# Overview of elastic constant C11 and elastic constant C13 for crystals of space group R3

Here we collect 19 crystals of space group R3 and their elastic constant C11 and elastic constant C13. Every value was calculated with PBEsol, using the unnamed code.

\begin{tabular}{lrr}
\hline
crystal & C11 (GPa) & C13 (GPa) \\
\hline
Lu2MgHfO6 & 282.9 & 86 \\
NaLiNb2O6 & 209.7 & 26 \\
MgZnSn2O6 & 289.2 & 90 \\
TaWMoP3 & 345.2 & 180 \\
MgHf2ZnO6 & 296.1 & 91 \\
NaHf2BiO6 & 235.5 & 71 \\
Li7TaO6 & 164.2 & 65 \\
Mg2HfGeSe6 & 95.0 & 41 \\
NaZr2BiO6 & 218.8 & 67 \\
Ir4SiGe3 & 316.1 & 199 \\
Lu4ScAl2GaO12 & 324.0 & 119 \\
Mg2TiGeSe6 & 94.1 & 42 \\
AlInO3 & 349.3 & 73 \\
LaSc2GaO6 & 294.5 & 99 \\
Ga7As6P & 138.6 & 34 \\
ScAlBi2O6 & 267.3 & 110 \\
Co3IrSi4 & 381.9 & 172 \\
SrZnSn2O6 & 247.4 & 68 \\
AlGaIn2Se6 & 111.1 & 44 \\
\hline
\end{tabular}

Of all crystals in the table, Ir4SiGe3 has the highest elastic constant C13 (199 GPa) and NaLiNb2O6 the lowest elastic constant C13 (26 GPa). There is a rough trend that the elastic constant C13 is higher where the elastic constant C11 is higher. The trend breaks for AlInO3 and ScAlBi2O6. AlInO3 has an elastic constant C11 of 349.3 GPa and ScAlBi2O6 one of 267.3 GPa, yet the elastic constant C13 is 73 GPa for AlInO3 and 110 GPa for ScAlBi2O6, so lower for AlInO3. The 3 crystals that contain selenium have a mean elastic constant C13 of 42 GPa, the others one of 97 GPa. With an elastic constant C11 of 345.2 GPa for TaWMoP3 and 349.3 GPa for AlInO3, the two are almost equal there, yet the elastic constant C13 is 180 GPa against 73 GPa.